Table: shortest interatomic distance and minimum direct gap of crystals that contain boron

This table gives calculated values of the shortest interatomic distance and minimum direct gap for 7 crystals that contain boron. All calculations were carried out with PBEsol in the unnamed code.

| crystal | shortest distance (Å) | minimum direct gap (eV) |
|---|---|---|
| B2O3 (Cmc2_1) | 1.381 | 8.7 |
| BN (P4_2/mnm) | 1.533 | 5.7 |
| B4C (Cm) | 1.432 | 3.0 |
| BN (wurtzite) | 1.559 | 8.2 |
| BN (P6_3/mmc) | 1.444 | 4.5 |
| BAs (zinc blende) | 2.065 | 3.2 |
| CsBH4 (F-43m) | 1.235 | 5.5 |

Of the crystals in the table, B2O3 has the largest minimum direct gap (8.7 eV) and B4C the smallest minimum direct gap (3.0 eV). Knowing the minimum direct gap of a crystal in this table tells us little about its shortest interatomic distance.